For 13 crystals that contain copper, we calculated the volume per atom and density with r2SCAN+rVV10, using VASP, and collect the results in the following table. Unlike the other columns, the mean atomic mass does not come from the calculations but simply from the formula.

```
crystal,mean atomic mass (u),volume per atom (Å³),density (g/cm³)
YCuF4 (I-4),38.07,12.2,5.2
Al2Cu (I4/mcm),39.17,14.3,4.5
Al2Cu (P4/mmm),39.17,15.8,4.1
CuO (zinc blende),39.77,11.1,6.0
CuO (WC type),39.77,9.2,7.2
CuS (rock salt),47.80,14.2,5.6
YCuCl4 (I-4),49.04,21.9,3.7
Cu3Ge (P-6m2),65.82,12.8,8.6
CuI (zinc blende),95.22,26.8,5.9
CuI (CsCl type),95.22,23.8,6.6
CuI (P-3m1),95.22,26.3,6.0
CaCuI3 (cubic perovskite),96.86,32.4,5.0
BaCu (rock salt),100.44,35.4,4.7
```

Of all entries, BaCu shows the largest volume per atom, at 35.4 Å³, while CuO (WC type) shows the smallest volume per atom, at 9.2 Å³. Looking down the table, one sees that the volume per atom mostly follows the mean atomic mass: crystals with a higher mean atomic mass usually have a larger volume per atom.

A comparison of Cu3Ge with Al2Cu (P4/mmm) runs against this tendency: Cu3Ge has a higher mean atomic mass (65.82 u against 39.17 u), and yet its volume per atom, 12.8 Å³, is smaller than the 15.8 Å³ of Al2Cu (P4/mmm). The mean volume per atom is 27.3 Å³ for the 4 crystals that contain iodine and 16.3 Å³ for all other entries.